Minimum direct gap, electron affinity and mean nearest-neighbour distance of films with (11-20) faces from calculation

In a series of SIESTA calculations with LDA, the minimum direct gap, electron affinity and mean nearest-neighbour distance were determined for 13 films with (11-20) faces, and the table summarizes the outcome.

```
crystal          crystal structure    film  minimum direct gap (eV)  electron affinity (eV)  mean nearest-neighbour distance (Å)
LiBiO3(11-20)                 R-3c   5.4 Å                      0.4                     6.8                               2.0161
GeSn2C(11-20)                  R3m   5.9 Å                      0.4                     4.3                               2.1908
ZnSnSb2(11-20)                 R3m   4.4 Å                      0.8                     4.4                               2.6600
GaInSb2(11-20)                P3m1   6.7 Å                      0.9                     4.5                               2.6760
ScN(11-20)                P6_3/mmc   5.5 Å                      1.0                     2.2                               2.0440
MgSnCS(11-20)                  R3m   3.8 Å                      1.0                     4.5                               2.1403
CdHgSeS(11-20)                 R3m   8.5 Å                      1.2                     4.7                               2.5066
CaZn2Sb2(11-20)              P-3m1   4.4 Å                      1.7                     3.3                               2.7094
MgCdTeS(11-20)                 R3m   6.5 Å                      2.0                     3.8                               2.5027
MgZnSeS(11-20)                P3m1  16.1 Å                      2.4                     3.7                               2.3798
Cd2TeSe(11-20)                P3m1   4.4 Å                      2.4                     3.5                               2.6116
NaBiF4(11-20)                 R-3m   4.0 Å                      4.3                     2.7                               2.2083
KYF4(11-20)                   R-3m   7.9 Å                      6.8                     1.0                               2.2133
```

As a rule, though not without exceptions, the crystals with a larger electron affinity are those with a smaller minimum direct gap. One pair that departs from this trend is CdHgSeS(11-20) and GeSn2C(11-20). Although the electron affinity of CdHgSeS(11-20) is larger (4.7 eV compared with 4.3 eV), its minimum direct gap of 1.2 eV is larger than the 0.4 eV found for GeSn2C(11-20).